**The density of states near the Fermi level, work function and surface energy of films with (001) faces from calculation**

The table below collects the density of states near the Fermi level, work function and surface energy of 10 films with (001) faces, all of which were calculated at the PBEsol level with Quantum ESPRESSO.

```
crystal        crystal structure    film  DOS within 0.2 eV of the Fermi level (states/eV per atom)  work function (eV)  surface energy (J/m²)
Hf3S4(001)                  C2/m  16.9 Å                                                      0.483                 3.6                    0.5
In(001)                   I4/mmm  13.5 Å                                                      0.432                 4.1                    0.5
HfTa2Si6(001)               C222   6.6 Å                                                      0.896                 4.2                    2.6
In2AuSb2(001)               P2/c   8.6 Å                                                      0.382                 4.3                    0.5
MnFe2Co2(001)               C2/m   4.4 Å                                                      1.204                 4.4                    3.0
Co4Ru(001)                  C2/m  10.5 Å                                                      1.459                 4.4                    3.1
NbSi2(001)                I4/mmm   4.1 Å                                                      0.766                 4.4                    2.1
RhSn(001)                  P2_13   5.1 Å                                                      0.557                 4.5                    1.2
CrFe2(001)                  Fmmm   5.9 Å                                                      1.239                 4.9                    3.0
Ru(001)                      fcc   3.8 Å                                                      1.898                 4.9                    3.4
```

In most of these crystals a higher surface energy is matched by a larger work function, although this holds as a tendency rather than a rule. One pair that goes against it is HfTa2Si6(001) and RhSn(001). Although HfTa2Si6(001) has the higher surface energy, 2.6 J/m² compared with 1.2 J/m², its work function of 4.2 eV is smaller than the 4.5 eV of RhSn(001).